Exercise: minimum direct gaps across crystals that contain tantalum

Using FLEUR with PBE, minimum direct gaps were computed for 9 crystals that contain tantalum, and these values make up the table below. All geometries come from an earlier relaxation with PBEsol. The mean atomic mass is not a calculated result: it follows directly from the formula.

| crystal | structure | mean atomic mass (u) | minimum direct gap (eV) |
|---|---|---|---|
| TaIrO4 | P2_1/c | 72.9 | 0.4 |
| LuTaO4 | P-4m2 | 70.0 | 2.7 |
| TaInN2O | C2/m | 68.0 | 0.8 |
| Ta2CuAgO6 | R32 | 62.9 | 0.8 |
| YTaO4 | Cmmm | 55.6 | 2.8 |
| LiTa2CuO6 | R32 | 52.8 | 1.0 |
| TaNbGeO6 | P4_2nm | 49.2 | 0.9 |
| LiTaO3 | R-3c | 47.2 | 3.4 |
| TaAlO4 | P2/c | 45.3 | 4.0 |

If the rows are compared pairwise, the one with the higher mean atomic mass usually has the smaller minimum direct gap. Against the tendency, LuTaO4 combines a higher mean atomic mass than Ta2CuAgO6 (70.0 u against 62.9 u) with a minimum direct gap that is larger (2.7 eV against 0.8 eV). Turning to YTaO4 and TaNbGeO6, we meet another exception. The mean atomic mass is higher for YTaO4 (55.6 u) than for TaNbGeO6 (49.2 u), yet the minimum direct gap of YTaO4 is larger, at 2.8 eV compared with 0.9 eV for TaNbGeO6. The minimum direct gap ranges from 0.4 eV for TaIrO4 up to 4.0 eV for TaAlO4.